# Calculated formation energy and mean nearest-neighbour distance for crystals that contain cadmium

We calculated the formation energy and mean nearest-neighbour distance of 13 crystals that contain cadmium. The method was PBEsol. The program was SIESTA. The results are collected in the table below.

```
crystal               formation energy (eV/atom)  mean nearest-neighbour distance (Å)
CdSnO3 (C2/m)                              -1.38                                 2.08
Ga2Cd4AgAuO8 (C2)                          -1.04                                 2.00
Mg3ZnCd2Se3S3 (Cm)                         -0.97                                 2.47
MgZnCdS3 (P3m1)                            -0.96                                 2.41
Mg2Cd3TeS4 (I-4m2)                         -0.88                                 2.53
Mg3CdTe2Se2 (Pmmm)                         -0.85                                 2.87
Cd4SeS3 (P3m1)                             -0.63                                 2.54
ZnCd3Se2S2 (Pm)                            -0.59                                 2.49
Zn2Cd2HgSe4S (Cm)                          -0.52                                 2.50
MgZnCdTe3 (P3m1)                           -0.45                                 2.73
CdHgTeSe (Pmm2)                            -0.30                                 2.71
Cd2Hg3Te4Se (Cm)                           -0.22                                 2.77
Mn2AlInCd2Cu2 (P4mm)                        0.08                                 2.69
```

There is a tendency in the table. Crystals with a larger mean nearest-neighbour distance generally show a higher formation energy. It holds for most crystals, but not necessarily for all. Be careful with this trend. For Mg3CdTe2Se2, the mean nearest-neighbour distance is 2.87 Å and the formation energy is -0.85 eV/atom. For Mn2AlInCd2Cu2, the mean nearest-neighbour distance is 2.69 Å and the formation energy is 0.08 eV/atom. Here the larger mean nearest-neighbour distance comes with a formation energy that is lower. The mean nearest-neighbour distance is largest for Mg3CdTe2Se2. Its value is 2.87 Å. The mean nearest-neighbour distance is smallest for Ga2Cd4AgAuO8. Its value is 2.00 Å. Keep one limit in mind. These calculations do not show whether all of these crystals can be made. Some are known only on paper.